Using the unnamed code and r2SCAN, we determined the electron mean free path at 300 K, product of resistivity and mean free path and phonon-limited resistivity at 300 K of 8 crystals of space group Cmcm. The table summarizes these results.

| crystal | electron mean free path at 300 K (nm) | resistivity × mean free path (×10⁻¹⁶ Ω m²) | resistivity from phonons at 300 K (μΩ cm) |
|---|---|---|---|
| AlCu2 | 19.20 | 8.484 | 4.7 |
| InAg2 | 16.76 | 10.316 | 6.3 |
| AlAg2 | 16.07 | 10.320 | 6.6 |
| TiSi2 | 13.93 | 21.999 | 17.3 |
| TiB | 7.29 | 9.890 | 15.1 |
| HfB | 6.93 | 11.337 | 17.4 |
| MoB | 6.45 | 7.160 | 12.8 |
| TiAl2 | 4.89 | 13.473 | 33.8 |

Of the crystals listed, TiSi2 had the largest product of resistivity and mean free path (21.999 ×10⁻¹⁶ Ω m²) and MoB the smallest (7.160 ×10⁻¹⁶ Ω m²). A larger product of resistivity and mean free path was, as a rule, accompanied by a higher phonon-limited resistivity at 300 K.

Against this tendency, the product of resistivity and mean free path of InAg2 (10.316 ×10⁻¹⁶ Ω m²) exceeded that of MoB (7.160 ×10⁻¹⁶ Ω m²), while the phonon-limited resistivity at 300 K of InAg2, at 6.3 μΩ cm, was lower than that of MoB, at 12.8 μΩ cm. The mean product of resistivity and mean free path was 15.121 ×10⁻¹⁶ Ω m² among the 3 crystals that contain titanium and 9.523 ×10⁻¹⁶ Ω m² among the others.